The minimum direct gap, effective hole mass and formation energy of crystals of three elements

Listed below are 12 crystals of three elements together with their minimum direct gap, effective hole mass and formation energy, as calculated in VASP 6.6.1 at the r2SCAN level.

| crystal | structure | minimum direct gap (eV) | hole mass (mₑ) | formation energy (eV/atom) |
|---|---|---|---|---|
| YGaP2 | P-4m2 | 0.754 | 0.703 | -0.73 |
| Zn2Cd3Te5 | R3m | 1.194 | 0.241 | -0.54 |
| Cd5SeS4 | Imm2 | 1.330 | 0.361 | -0.78 |
| HfSnO4 | P4/mmm | 1.563 | 0.898 | -2.70 |
| Ti2CN4 | P-3m1 | 1.737 | 1.437 | -1.07 |
| NbRuP | half-Heusler | 1.845 | 0.597 | -0.69 |
| Y2Mg3P4 | P-43m | 2.057 | 0.593 | -0.93 |
| Ca3ZnO4 | P-6m2 | 2.789 | 1.990 | -2.68 |
| Nb2Pb4O9 | P-3m1 | 2.941 | 1.538 | -2.03 |
| Zr3HfO8 | R-3m | 4.216 | 0.712 | -3.77 |
| Li4Br3Cl | Pm-3m | 6.296 | 0.969 | -1.90 |
| SiCO4 | P321 | 6.570 | 1.625 | -1.78 |

The highest formation energy in the table belongs to Zn2Cd3Te5, at -0.54 eV/atom, and the lowest to Zr3HfO8, at -3.77 eV/atom. The formation energy and the effective hole mass tend to move in opposite directions: a higher formation energy mostly goes with a smaller effective hole mass. The trend does not hold for SiCO4 and Zr3HfO8. Although the formation energy of SiCO4 is higher (-1.78 eV/atom against -3.77 eV/atom), its effective hole mass of 1.625 mₑ is larger than the 0.712 mₑ of Zr3HfO8. Of the crystals in the table, 5 contain oxygen. Their formation energy averages -2.59 eV/atom, against -0.95 eV/atom for the others. With formation energies of -2.70 eV/atom and -2.68 eV/atom, HfSnO4 and Ca3ZnO4 are close in this respect, yet the effective hole mass is 0.898 mₑ for the one and 1.990 mₑ for the other.